Volume per atom, elastic constant C11 and Fermi velocity for a set of crystals with the fcc structure

Below, 6 crystals with the fcc structure are listed together with their volume per atom, elastic constant C11 and Fermi velocity. All values were computed in SIESTA 5.4.2 with vdW-DF-C09.

```
crystal  volume per atom (Å³)  C11 (GPa)  mean Fermi velocity (×10⁵ m/s)
Al                     16.617      115.7                           15.04
Ag                     16.796      132.1                           14.54
Ir                     14.184      599.7                            7.86
Rh                     13.602      459.0                            6.15
Co                     10.442      339.2                            3.70
Pd                     14.524      242.7                            2.90
```

- No crystal in the table exceeds the elastic constant C11 of Ir (599.7 GPa), and none falls below that of Al (115.7 GPa).
- Volume per atom and elastic constant C11 are negatively correlated in this set: crystals whose volume per atom is larger mostly have a lower elastic constant C11.
- One exception concerns Ir and Co. The volume per atom is larger for Ir (14.184 Å³) than for Co (10.442 Å³), whereas the elastic constant C11 is higher for Ir (599.7 GPa) than for Co (339.2 GPa).